# Results: density of states at the Fermi level, Fermi velocity and mean nearest-neighbour distance of crystals of two elements

All 7 crystals of two elements in the table were calculated in VASP 6.6.1 with rev-vdW-DF2, and the density of states at the Fermi level, Fermi velocity and mean nearest-neighbour distance given are the resulting values.

```
crystal	DOS at the Fermi level (states/eV per atom)	mean Fermi velocity (×10⁵ m/s)	mean nearest-neighbour distance (Å)
InCd (R-3m)	0.419	15.556	3.2195
MoP (NiAs type)	0.453	5.780	2.4579
InCd (CsCl type)	0.462	13.573	3.1958
InCd (WC type)	0.471	12.427	3.2394
CoTe2 (CdI2 type)	0.497	5.777	2.5451
ReTe2 (R3m)	0.792	2.537	2.7023
FeTe2 (P-3m1)	1.234	2.498	2.5709
```

There is a general tendency here: where the density of states at the Fermi level is higher, the Fermi velocity is usually lower. One exception is InCd (CsCl type) against MoP: InCd (CsCl type) has the higher density of states at the Fermi level (0.462 states/eV per atom against 0.453 states/eV per atom), yet its Fermi velocity is higher, at 13.573 ×10⁵ m/s compared with 5.780 ×10⁵ m/s. The density of states at the Fermi level ranges from 0.419 states/eV per atom for InCd (R-3m) up to 1.234 states/eV per atom for FeTe2.